Comparison of crystals of the Cu3Au type that contain platinum by calculated bulk modulus, shear modulus and lattice parameter a

The bulk modulus, shear modulus and lattice parameter a of 7 crystals of the Cu3Au type that contain platinum are listed in the table below. All values were calculated with PBE in Quantum ESPRESSO.

```
crystal	bulk modulus (GPa)	shear modulus (GPa)	a (Å)
Ni3Pt	204	94.1	3.65
FePt3	231	85.3	3.91
CuPt3	226	76.9	3.89
AgPt3	205	63.4	4.00
PdPt3	232	59.9	3.96
Pt3Sn	199	59.6	4.06
Pd3Pt	191	49.3	3.95
```

Crystals with a higher shear modulus tend to have a smaller lattice parameter a. An exception to this tendency is provided by AgPt3 and Pd3Pt: AgPt3 has the higher shear modulus of the two (63.4 GPa against 49.3 GPa), yet its lattice parameter a (4.00 Å) is larger than that of Pd3Pt (3.95 Å).